## Crystals that contain magnesium compared by transverse speed of sound, shear modulus and density

Values of transverse speed of sound, shear modulus and density were computed with PBE in VASP for 14 crystals that contain magnesium. They are listed below.

\begin{tabular}{lrrrr}
\hline
crystal & structure & transverse speed of sound (km/s) & shear modulus (GPa) & density (g/cm³) \\
\hline
MgAl & WC type & 3.136 & 21.6 & 2.193 \\
MgSe & zinc blende & 2.261 & 16.3 & 3.188 \\
Mg2ZnCdS4 & I-42m & 2.597 & 21.6 & 3.203 \\
Mg2GeO4 & P-3m1 & 3.910 & 59.1 & 3.866 \\
Mg3Sb2 & P-3m1 & 2.046 & 16.5 & 3.948 \\
MgZnSiGeO6 & R3 & 4.012 & 78.7 & 4.914 \\
Mg2HgTe2Se & I-4m2 & 1.659 & 13.7 & 4.970 \\
Mg2ZrHfO6 & R3 & 3.530 & 72.8 & 5.843 \\
Mg2PbO4 & spinel & 2.903 & 51.8 & 6.150 \\
Ba2MgTeO6 & Fm-3m & 3.353 & 70.5 & 6.272 \\
LiMgPd2 & Heusler & 2.254 & 34.7 & 6.828 \\
Li4MgHg3 & Im-3m & 1.501 & 16.6 & 7.355 \\
LiMgOs2O6 & R32 & 2.995 & 72.2 & 8.048 \\
MgHg2N2 & P-3m1 & 1.770 & 32.1 & 10.255 \\
\hline
\end{tabular}

The transverse speed of sound is highest for MgZnSiGeO6 (4.012 km/s) and lowest for Li4MgHg3 (1.501 km/s). For most crystals in the table, a higher shear modulus corresponds to a higher transverse speed of sound. MgHg2N2 has a higher shear modulus than MgSe (32.1 GPa against 16.3 GPa), but its transverse speed of sound is lower (1.770 km/s against 2.261 km/s). Averaged over the 3 crystals that contain mercury, the transverse speed of sound is 1.643 km/s, compared with 3.000 km/s for the remaining crystals. It should be kept in mind that these calculations do not establish whether each crystal can be made, and some are known only on paper.